The table below lists the electron affinity and surface energy of 9 films with (110) faces, all calculated with LDA in VASP 6.6.1.

| crystal | crystal structure | film | electron affinity (eV) | surface energy (J/m²) |
|---|---|---|---|---|
| InAlN2(110) | I-42d | 6.6 Å | 4.52 | 2.09 |
| LiSi2N3(110) | Cmc2_1 | 13.7 Å | 2.22 | 1.99 |
| NbBO4(110) | I4_1/amd | 6.5 Å | 5.37 | 1.80 |
| SiO2(110) | rutile | 5.9 Å | 4.28 | 1.37 |
| ZnTe(110) | zinc blende | 6.4 Å | 4.02 | 0.45 |
| GaSb(110) | zinc blende | 17.1 Å | 4.29 | 0.66 |
| InSb(110) | zinc blende | 6.8 Å | 4.74 | 0.55 |
| AlN(110) | zinc blende | 13.8 Å | 3.17 | 2.63 |
| CsCl(110) | CsCl type | 16.8 Å | 1.09 | 0.24 |

There is no obvious connection between the electron affinity and the surface energy across these crystals. The electron affinity spans from 1.09 eV for CsCl(110) up to 5.37 eV for NbBO4(110).